The following table gives calculated values for the band gaps of 11 crystals that contain germanium. The calculations were carried out in VASP with G0W0@PBE. These calculations start from crystal structures that had been relaxed with PBE. Only the mean atomic mass is not a calculated quantity here, as it follows from the formula.

```
crystal                mean atomic mass (u)  band gap (eV)
HfPtGe (half-Heusler)                148.73          1.419
ZrPtGe (half-Heusler)                119.64          1.441
GeSnTe2 (Pm)                         111.63          0.228
TiGeSn2Se8 (P-4)                      82.47          2.042
ZrHf2GeO8 (Pmm2)                      54.07          2.079
HfGeO4 (I-4m2)                        52.52          4.439
SiGeSn2O8 (Pm)                        38.84          2.820
GeO2 (P4_12_12)                       34.88          5.831
TiGeO3 (P4mm)                         33.70          2.701
Li2GeTeO6 (R3)                        31.01          3.410
Mg2SiGeO6 (R3)                        24.53          6.884
```

The band gap ranges from 0.228 eV for GeSnTe2 to 6.884 eV for Mg2SiGeO6. There is a general tendency for the mean atomic mass to be lower where the band gap is larger. The tendency does not hold for every pair. Compare HfGeO4 and TiGeO3: HfGeO4 has the larger band gap (4.439 eV against 2.701 eV), while its mean atomic mass is higher (52.52 u against 33.70 u). Of the crystals in the table, 7 contain oxygen. Their mean band gap is 4.023 eV, whereas the remaining crystals have a mean of 1.282 eV.